We report the maximum zone-centre phonon frequency without LO shift, longitudinal speed of sound and elastic constant C33 of 9 crystals of space group I-4m2, calculated at the PBE level with GPAW.

```
crystal,"max. phonon at Γ, no LO shift (cm⁻¹)",longitudinal speed of sound (km/s),C33 (GPa)
Ga2InBi3,175.4,2.853,49
Zn2HgTe2Se,181.5,3.341,60
AlIn2Sb3,296.4,3.676,58
AlIn2SbP2,366.0,4.612,79
Mg3Se2S,343.8,5.013,60
AlGa2As3,362.6,5.083,101
Al2TlP3,412.8,5.362,101
ZrGeO4,691.7,7.024,246
HfSi2SnO8,977.2,7.339,437
```

- The highest longitudinal speed of sound in the table belongs to HfSi2SnO8 (7.339 km/s), and the lowest to Ga2InBi3 (2.853 km/s).
- On the whole, the data show a positive tendency, with a higher maximum zone-centre phonon frequency without LO shift mostly found alongside a higher longitudinal speed of sound.
- Comparing Mg3Se2S with AlIn2SbP2 illustrates a departure from the trend. With a longitudinal speed of sound of 5.013 km/s against 4.612 km/s, Mg3Se2S might be expected to follow the pattern, yet its maximum zone-centre phonon frequency without LO shift of 343.8 cm⁻¹ is lower than the 366.0 cm⁻¹ found for AlIn2SbP2.
- A mean longitudinal speed of sound of 3.714 km/s is obtained for the 3 crystals that contain indium, as opposed to 5.527 km/s for the rest of the set.